# Exercise: maximum atomic spin moment and density of states near the Fermi level of point defects in crystals that contain vanadium

We consider 8 point defects in crystals that contain vanadium. For each of them, maximum atomic spin moment and density of states near the Fermi level were calculated with PBEsol, using SIESTA 5.4.2. Before these calculations, all structures had been relaxed with PBE.

| crystal | crystal structure | defect | max. spin moment of an atom (μB) | DOS within 0.4 eV of the Fermi level (states/eV per atom) |
|---|---|---|---|---|
| V5Si3 | P6_3/mcm | Mo-doped, cell of 32 atoms | 0.02 | 0.96 |
| VSiC2 | P3m1 | 25% P | 0.51 | 0.61 |
| Ta3Nb2VN6 | P3 | N vacancy (next to 1 Nb, 3 Ta and 1 V), cell of 35 atoms | 0.62 | 0.23 |
| Hf2TiVN4 | P2/m | Sn-doped, cell of 32 atoms | 1.47 | 0.39 |
| TiVSi4 | P2_1/m | Cr-doped, cell of 24 atoms | 1.51 | 0.48 |
| VPt3 | Cu3Au type | H interstitial, cell of 33 atoms | 1.55 | 1.02 |
| V2AlO4 | I4_1/amd | V vacancy, cell of 27 atoms | 1.90 | 0.52 |
| ScVSi2S2 | P4mm | Cr-doped, cell of 24 atoms | 2.33 | 0.42 |

The maximum atomic spin moment ranges from 0.02 μB for Mo-doped V5Si3 to 2.33 μB for Cr-doped ScVSi2S2. So Cr-doped ScVSi2S2 has the largest value, and Mo-doped V5Si3 has the smallest. Now we compare the density of states near the Fermi level with the maximum atomic spin moment. In this table, no clear relation between them can be seen.